The following 13 crystals that contain bismuth are listed with their mean nearest-neighbour distance and band gap, as calculated in the unnamed plane-wave code with r2SCAN+D3(BJ)-ATM. The mean atomic mass is not a calculated result. It follows from the formula.

| crystal | structure | mean atomic mass (u) | mean nearest-neighbour distance (Å) | band gap (eV) |
|---|---|---|---|---|
| CuBiH4 | Cmmm | 46 | 1.759 | 0.000 |
| Bi2SeO6 | Ccce | 66 | 1.946 | 2.743 |
| LaAl2BiO6 | P4/mmm | 50 | 2.034 | 3.530 |
| NbBiC2 | P6_3mc | 81 | 2.121 | 0.589 |
| K2TaBiO6 | Amm2 | 56 | 2.149 | 0.000 |
| Ba2NbBiO6 | P4/mmm | 67 | 2.249 | 0.000 |
| Cd2Bi2BrClO4 | Pm | 82 | 2.262 | 3.286 |
| Ga4In4BiSb3As4 | R3m | 101 | 2.550 | 0.000 |
| Ga2In2BiSbAs2 | Pm | 106 | 2.555 | 0.000 |
| Ga4In4Bi3SbAs4 | R3m | 112 | 2.562 | 0.000 |
| GeBiTe3 | P-31m | 133 | 2.670 | 0.592 |
| In4Bi3Sb | P-43m | 151 | 2.871 | 0.000 |
| KBa4Bi3O | I4/mcm | 137 | 2.907 | 1.085 |

The largest mean nearest-neighbour distance belongs to KBa4Bi3O, at 2.907 Å. The smallest belongs to CuBiH4, at 1.759 Å. As a tendency, mean atomic mass is higher in crystals whose mean nearest-neighbour distance is larger. LaAl2BiO6 and Bi2SeO6 depart from this. The mean nearest-neighbour distance of LaAl2BiO6 is larger (2.034 Å against 1.946 Å), but its mean atomic mass is lower (50 u against 66 u).